## Calculated elastic constant C13, entropy at 298 K, Young's modulus and formation energy of crystals of three elements

For 9 crystals of three elements, the elastic constant C13, entropy at 298 K, Young's modulus and formation energy were computed with PBEsol, using VASP. The results are given in the table.

| crystal | structure | C13 (GPa) | entropy at 298 K (J/(K·mol of atoms)) | Young's modulus (GPa) | formation energy (eV/atom) |
|---|---|---|---|---|---|
| K4CdAs2 | R-3m | 8 | 46.6 | 20.17 | -0.392 |
| ZrSnS4 | I-4 | 14 | 36.2 | 14.72 | -0.727 |
| CdHgS2 | R3m | 44 | 39.6 | 45.37 | -0.395 |
| Cd3SnTe4 | P4/mmm | 27 | 50.2 | 63.09 | -0.272 |
| MgZn2O3 | P3m1 | 90 | 20.1 | 114.73 | -1.898 |
| CuScO2 | P6_3/mmc | 109 | 22.6 | 125.64 | -2.436 |
| BaBrF | P4/nmm | 35 | 39.5 | 50.29 | -3.230 |
| AlAgSe2 | I-42d | 54 | 37.9 | 49.93 | -0.574 |
| RbScS2 | R-3m | 29 | 31.8 | 80.26 | -1.770 |

Crystals with a higher elastic constant C13 mostly have a higher Young's modulus as well, though this is a tendency and not a strict rule. Compare CdHgS2 with Cd3SnTe4. Although CdHgS2 has the higher elastic constant C13 (44 GPa versus 27 GPa), its Young's modulus of 45.37 GPa is lower than the 63.09 GPa of Cd3SnTe4. Looking at the elastic constant C13 column, the largest value is 109 GPa for CuScO2 and the smallest is 8 GPa for K4CdAs2.